# Computed work function and maximum atomic spin moment for films that contain cobalt

Using SIESTA 5.4.2, I obtained the work function and maximum atomic spin moment of 12 films that contain cobalt at the RPBE level. These calculated values are listed in the table. All calculations start from structures that I relaxed previously with PBEsol.

```json
[
  {"crystal": "CoRh4(311)", "crystal structure": "–", "film": "11 Å, Co at the surface", "work function (eV)": 4.0, "max. spin moment of an atom (μB)": 2.0},
  {"crystal": "Fe2Co(010)", "crystal structure": "Fmmm", "film": "9.9 Å", "work function (eV)": 4.5, "max. spin moment of an atom (μB)": 2.7},
  {"crystal": "Mn2Fe2Co(100)", "crystal structure": "C2/m", "film": "5.7 Å", "work function (eV)": 3.6, "max. spin moment of an atom (μB)": 3.4},
  {"crystal": "Co4Rh(110)", "crystal structure": "I4/m", "film": "11.9 Å", "work function (eV)": 3.8, "max. spin moment of an atom (μB)": 2.1},
  {"crystal": "CoIr(001)", "crystal structure": "C2/m", "film": "8.6 Å", "work function (eV)": 4.4, "max. spin moment of an atom (μB)": 1.7},
  {"crystal": "CoNiPd(11-20)", "crystal structure": "P3m1", "film": "6.5 Å", "work function (eV)": 4.1, "max. spin moment of an atom (μB)": 2.1},
  {"crystal": "CoIrRu(0001)", "crystal structure": "–", "film": "13 Å, Co at the surface", "work function (eV)": 4.4, "max. spin moment of an atom (μB)": 1.8},
  {"crystal": "AlFeCo2(110)", "crystal structure": "–", "film": "8 Å, Al at the surface", "work function (eV)": 4.4, "max. spin moment of an atom (μB)": 2.7},
  {"crystal": "CoMoSi(110)", "crystal structure": "half-Heusler", "film": "9.7 Å", "work function (eV)": 4.4, "max. spin moment of an atom (μB)": 0.0},
  {"crystal": "FeCo(010)", "crystal structure": "Cmmm", "film": "8.0 Å", "work function (eV)": 4.5, "max. spin moment of an atom (μB)": 2.9},
  {"crystal": "CoNiCu(11-20)", "crystal structure": "P3m1", "film": "6.2 Å", "work function (eV)": 4.0, "max. spin moment of an atom (μB)": 1.9},
  {"crystal": "CoCu5(001)", "crystal structure": "P2/m", "film": "6.2 Å", "work function (eV)": 4.7, "max. spin moment of an atom (μB)": 1.5}
]
```

Across this set, the maximum atomic spin moment does not follow the work function in any clear way. I find the largest maximum atomic spin moment for Mn2Fe2Co(100) (3.4 μB) and the smallest maximum atomic spin moment for CoMoSi(110) (0.0 μB).